**Calculated defect formation energy and gap between filled and empty levels of point defects in crystals that contain silicon**

For 6 point defects in crystals that contain silicon, we calculated the defect formation energy and gap between filled and empty levels with PBE, using Quantum ESPRESSO 7.5. The results are collected in the table below.

| crystal | crystal structure | defect | defect formation energy (eV) | gap between filled and empty levels (eV) |
|---|---|---|---|---|
| SiGe | Cm | Ge vacancy (site 5 of 6), cell of 35 atoms | 3.457 | 0.000 |
| Si2GeN4 | Cc | Si-on-Ge antisite, cell of 28 atoms | -2.474 | 3.257 |
| Si3GePb3C5 | P3m1 | Ge-on-Pb antisite (site 2 of 3), cell of 36 atoms | -2.323 | 0.000 |
| SiGe3 | P-4m2 | Si vacancy, cell of 31 atoms | 2.676 | 0.000 |
| HfSiGe2O8 | P2 | O vacancy (next to 1 Ge, 1 Hf and 1 Si), cell of 23 atoms | 5.126 | 1.633 |
| Zr2SiGeO8 | I-4 | Ge-on-Zr antisite (site 2 of 2), cell of 24 atoms | 8.281 | 1.509 |

At the top end of the defect formation energy values sits the Ge-on-Zr antisite in Zr2SiGeO8 with 8.281 eV. At the bottom end is the Si-on-Ge antisite in Si2GeN4 with -2.474 eV. Knowing the gap between filled and empty levels of a crystal in this set says little about its defect formation energy. We treat the defects as neutral and take their energies with respect to exchanging atoms with the pure elements.